Here you will find calculated values of the heat capacity at 300 K and volume per atom for 11 crystals that contain niobium. The calculations were done with PBEsol in VASP.

```
crystal,structure,isobaric heat capacity at 300 K (J/(K·mol of atoms)),volume per atom (Å³)
Ti3NbH8,Pm-3m,9.4,7.162
TiNbH4,P4/mmm,9.4,7.329
TiNb2B6,R-3m,15.8,8.861
NbN,I4_1md,18.3,10.650
NbC,rock salt,18.8,11.001
NbAlCo2,P4/mmm,23.3,12.420
NbP,WC type,21.7,15.573
Nb3V,Fm-3m,25.0,16.403
NbAsP,Cm,22.4,16.659
TaNb3,Fm-3m,25.2,17.538
Nb6SnSb,Pm-3,24.5,18.048
```

Averaged over the 3 crystals that contain titanium, the heat capacity at 300 K is 11.5 J/(K·mol of atoms). For the remaining crystals the mean is 22.4 J/(K·mol of atoms). Crystals with a higher heat capacity at 300 K mostly have a larger volume per atom as well, though not in every case. Compare NbAlCo2 with NbP. Although NbAlCo2 has the higher heat capacity at 300 K (23.3 J/(K·mol of atoms), against 21.7 J/(K·mol of atoms) for NbP), its volume per atom of 12.420 Å³ is smaller than the 15.573 Å³ of NbP.